# Density of states near the Fermi level and lattice parameter c of crystals of space group Pmn2_1

So we have 8 crystals of space group Pmn2_1. For each, the table shows the density of states near the Fermi level and lattice parameter c, calculated with WC. The code was SIESTA 5.4.2.

```
crystal  DOS within 0.2 eV of the Fermi level (states/eV per atom)  c (Å)
PdPtSi2                                                       0.27  6.019
NiPtGe2                                                       0.33  5.956
CoPtSi2                                                       0.23  5.899
AlCuSe2                                                       0.02  5.576
HfNiSi2                                                       0.30  5.126
NiPdB                                                         0.33  4.870
AlAuSeS                                                       0.20  3.932
ZnNiB                                                         0.34  3.895
```

The density of states near the Fermi level runs from 0.02 states/eV per atom for AlCuSe2 up to 0.34 states/eV per atom for ZnNiB. Compare the density of states near the Fermi level with the lattice parameter c. There's no clear pattern in this table. Now group them. Crystals that contain nickel: 4 of them, mean density of states near the Fermi level 0.33 states/eV per atom. All the others: mean density of states near the Fermi level 0.18 states/eV per atom.